Films with (110) faces: electron affinity and minimum direct gap

The values of electron affinity and minimum direct gap in the table come from vdW-DF-C09 calculations in SIESTA 5.4.2 on 8 films with (110) faces. Before these calculations, we relax the crystal structures with PBEsol.

| crystal | crystal structure | film | electron affinity (eV) | minimum direct gap (eV) |
|---|---|---|---|---|
| Rb3I2Br(110) | P4/mmm | 9.1 Å | 1.2 | 3.467 |
| Sc3In2N5(110) | I4/mmm | 4.5 Å | 3.4 | 0.647 |
| GaP(110) | – | 8 Å, P at the surface | 4.2 | 1.806 |
| ZrHfO4(110) | I4_1/a | 5.4 Å | 2.4 | 2.848 |
| Ga2PN(110) | – | 8 Å, N at the surface | 4.9 | 0.204 |
| ScAuSn(110) | half-Heusler | 4.5 Å | 3.6 | 0.440 |
| RbInS2(110) | I-42d | 5.2 Å | 1.8 | 2.849 |
| Ga2AsP(110) | – | 8 Å, As at the surface | 4.0 | 1.632 |

Of all entries, Rb3I2Br(110) has the largest minimum direct gap, at 3.467 eV, and Ga2PN(110) has the smallest, at 0.204 eV. Where the electron affinity is larger, the minimum direct gap is usually smaller. GaP(110) and Sc3In2N5(110) run against this tendency: GaP(110) has the larger electron affinity of the two (4.2 eV against 3.4 eV), yet its minimum direct gap, 1.806 eV, is larger than that of Sc3In2N5(110), 0.647 eV.